Crystals that contain indium, calculated volume per atom, formation energy and density

For 9 crystals that contain indium, the volume per atom, formation energy and density were calculated with LDA in SIESTA 5.4.2 and are given in the table. Mean atomic mass comes from the formula alone, not from the calculations.

```
crystal	mean atomic mass (u)	volume per atom (Å³)	formation energy (eV/atom)	density (g/cm³)
GaIn5N6 (Cm)	60.66	14.6	-0.433	6.9
Ga4In2Se3S3 (Cm)	70.14	23.7	-0.621	4.9
Hf3InN4 (Pm-3m)	88.29	11.6	-1.712	12.6
InNiSn (P3m1)	97.41	18.8	0.027	8.6
InAg3Se2 (Pmmm)	99.40	24.6	0.323	6.7
AlIn4Sb3As2 (R3m)	100.14	30.4	-0.145	5.5
AlIn2Sb3 (C222_1)	103.65	31.9	-0.111	5.4
GaInTe2 (P-6m2)	109.94	31.0	-0.290	5.9
InSbTe3 (P2/m)	123.88	30.5	-0.197	6.8
```

Volume per atom ranges from 11.6 Å³ for Hf3InN4 to 31.9 Å³ for AlIn2Sb3. Mean atomic mass and volume per atom tend to rise together in this table. Compare InSbTe3 with AlIn2Sb3: mean atomic mass 123.88 u against 103.65 u, volume per atom 30.5 Å³ against 31.9 Å³. The mean atomic mass of InSbTe3 is higher, yet its volume per atom is smaller.